Using VASP 6.6.1 with G0W0@PBEsol, we computed band gaps for 17 crystals of space group P-6m2. The values follow. Relaxation of the structures was done earlier with PBE+D3(BJ). The mean atomic mass is not a calculated result but follows from the formula.

```
crystal,mean atomic mass (u),band gap (eV)
WMoTe4,131.70,0.88
WTeSe,130.14,0.97
MoTeSe,100.84,0.85
WMoSe4,99.28,1.15
WSeS,98.29,1.18
GaInSe2,85.62,1.16
WMoSe2S2,83.64,1.04
W3MoS8,75.33,1.34
GaSe,74.35,1.57
InS,73.44,1.34
WMoS4,68.01,1.29
GaInS2,62.17,1.90
WMo3S8,60.68,1.27
WMoO4,57.30,1.25
Al2SeS,41.25,2.15
AlBN2,16.45,3.97
AlB3N4,14.43,5.22
```

Of all entries, AlB3N4 has the largest band gap, at 5.22 eV, and MoTeSe the smallest, at 0.85 eV. Where the band gap is larger, the mean atomic mass is usually lower. One case against the tendency is GaSe versus WMoO4: band gap 1.57 eV against 1.25 eV, but mean atomic mass 74.35 u against 57.30 u, so the mean atomic mass of GaSe is higher. For the 3 entries that contain aluminium, the mean band gap comes to 3.78 eV, compared with 1.23 eV for the rest.